Effective hole mass and elastic constant C33 across crystals that contain calcium, as calculated

Unnamed-code calculations at the HSE06 level supplied the effective hole mass and elastic constant C33 of the 7 crystals that contain calcium collected here.

```
crystal	structure	hole mass (mₑ)	C33 (GPa)
Sr4CaO5	I4/m	0.867	180
Ba4CaO5	I4/m	0.914	127
Ca3MgC4N8	R-3m	0.897	237
Ca2AuBrO2	R-3m	0.839	113
CaPbO3	R-3	2.794	156
Ca2ScBiO6	R-3	1.211	167
Ca2GaAgSe4	I-42m	2.095	51
```

Set against each other, the effective hole masses and elastic constants C33 of these crystals scatter without a clear pattern. Of all the crystals listed, Ca3MgC4N8 has the highest elastic constant C33 (237 GPa) and Ca2GaAgSe4 the lowest elastic constant C33 (51 GPa). A close match in effective hole mass does not guarantee one in elastic constant C33. Ba4CaO5 (0.914 mₑ) and Ca3MgC4N8 (0.897 mₑ) show this, with elastic constants C33 of 127 GPa and 237 GPa.